We calculate the maximum atomic spin moments of 10 crystals that contain aluminium with PBEsol, using Quantum ESPRESSO, and collect the results below. A prior PBE relaxation fixes the structures used here. The mean atomic mass does not come from the calculations. It follows directly from the formula.

| crystal | structure | mean atomic mass (u) | max. spin moment of an atom (μB) |
|---|---|---|---|
| FeAl2O4 | spinel | 24.83 | 3.156 |
| Al4Co | R-3m | 33.37 | 0.651 |
| Ti6CrAlC4 | P-6m2 | 34.52 | 2.482 |
| VMnAlC | P-6m2 | 36.22 | 1.173 |
| AlGa2InCu2O8 | Pm | 38.31 | 0.541 |
| MnAl2Co | P4/mmm | 41.96 | 2.254 |
| Al2FeNi | Heusler | 42.13 | 0.011 |
| TiAlCoNi | P4mm | 48.12 | 0.490 |
| Ti3Al3Ru2 | Pmm2 | 53.34 | 0.008 |
| Ta2AlCo4Ag | Cmmm | 91.56 | 0.007 |

In general, where the mean atomic mass is higher, the maximum atomic spin moment is smaller. The trend fails for MnAl2Co against Al4Co: MnAl2Co leads in mean atomic mass (41.96 u against 33.37 u), but its maximum atomic spin moment is larger (2.254 μB against 0.651 μB).